# Table of minimum direct gaps for crystals with the cubic perovskite structure

What follows is a table of minimum direct gaps for 8 crystals with the cubic perovskite structure, computed with GPAW 26.7.0 at the r2SCAN level. Structural relaxation was done in a separate, earlier step with PBEsol, and the values here were computed on the resulting structures. Unlike the other columns, the mean atomic mass is not calculated in these runs. It is derived from the formula alone.

```
crystal  minimum direct gap (eV)  mean atomic mass (u)
CsPbI3                      1.53                144.16
CsSnBr3                     0.50                 98.27
SnPbO3                      3.35                 74.78
CsSnCl3                     0.85                 71.59
KPbCl3                      2.27                 70.53
CsSnF3                      1.65                 61.72
CsCdF3                      5.38                 60.46
RbCdF3                      5.59                 50.97
```

The minimum direct gap ranges from 0.50 eV for CsSnBr3 up to 5.59 eV for RbCdF3. Looking at the minimum direct gap and the mean atomic mass side by side, one tends to fall as the other rises: a larger minimum direct gap mostly comes with a lower mean atomic mass. One departure from this trend is SnPbO3: its minimum direct gap of 3.35 eV is larger than that of CsSnF3 (1.65 eV), yet its mean atomic mass, 74.78 u, is higher than the 61.72 u of CsSnF3. The 3 crystals that contain fluorine have a mean minimum direct gap of 4.21 eV, compared with 1.70 eV for the rest. The minimum direct gap decreases throughout the series CsSnF3 1.65 eV, CsSnCl3 0.85 eV, CsSnBr3 0.50 eV, in which only one element changes, going down its group.